**Mean nearest-neighbour distance and surface energy of films with (110) faces**

All values in the table are calculated. They cover the mean nearest-neighbour distance and surface energy of 16 films with (110) faces and come from MACE-MPA-0 runs in MACE 0.3.16.

<table>
<tr><th>crystal</th><th>crystal structure</th><th>film</th><th>mean nearest-neighbour distance (Å)</th><th>surface energy (J/m²)</th></tr>
<tr><td>Ni2Si(110)</td><td>antifluorite</td><td>16.9 Å</td><td>2.29</td><td>1.594</td></tr>
<tr><td>Mn3Zn2Al(110)</td><td>P4/mmm</td><td>7.8 Å</td><td>2.59</td><td>1.619</td></tr>
<tr><td>GaBi(110)</td><td>zinc blende</td><td>9.0 Å</td><td>2.74</td><td>0.294</td></tr>
<tr><td>GaSb(110)</td><td>zinc blende</td><td>17.3 Å</td><td>2.67</td><td>0.433</td></tr>
<tr><td>Ni(110)</td><td>fcc</td><td>7.3 Å</td><td>2.38</td><td>3.202</td></tr>
<tr><td>TlAs(110)</td><td>zinc blende</td><td>13.5 Å</td><td>2.69</td><td>0.264</td></tr>
<tr><td>CsI(110)</td><td>CsCl type</td><td>13.2 Å</td><td>4.03</td><td>0.141</td></tr>
<tr><td>SnTe(110)</td><td>rock salt</td><td>9.1 Å</td><td>3.00</td><td>0.174</td></tr>
<tr><td>WSiGe(110)</td><td>I4mm</td><td>7.0 Å</td><td>2.60</td><td>1.518</td></tr>
<tr><td>InAs(110)</td><td>zinc blende</td><td>8.7 Å</td><td>2.65</td><td>0.455</td></tr>
<tr><td>CuSn4(110)</td><td>Ccce</td><td>8.3 Å</td><td>2.70</td><td>0.364</td></tr>
<tr><td>MnCo2Sb(110)</td><td>Heusler</td><td>4.2 Å</td><td>2.51</td><td>1.218</td></tr>
<tr><td>CdTe(110)</td><td>zinc blende</td><td>11.7 Å</td><td>2.83</td><td>0.170</td></tr>
<tr><td>InN(110)</td><td>rock salt</td><td>4.9 Å</td><td>2.31</td><td>1.563</td></tr>
<tr><td>HfTaSi(110)</td><td>Fmmm</td><td>8.9 Å</td><td>2.64</td><td>2.039</td></tr>
<tr><td>TiO2(110)</td><td>C2/m</td><td>3.6 Å</td><td>1.82</td><td>0.479</td></tr>
</table>

Ni(110) has the highest surface energy in the table (3.202 J/m²), and CsI(110) the lowest surface energy (0.141 J/m²). In most cases a crystal with a higher surface energy has a smaller mean nearest-neighbour distance. One exception is HfTaSi(110), whose surface energy of 2.039 J/m² is higher than the 0.479 J/m² of TiO2(110), whilst its mean nearest-neighbour distance, 2.64 Å, is larger than 1.82 Å. Averaged over the 3 crystals that contain silicon, the surface energy is 1.717 J/m². For the others it is 0.798 J/m².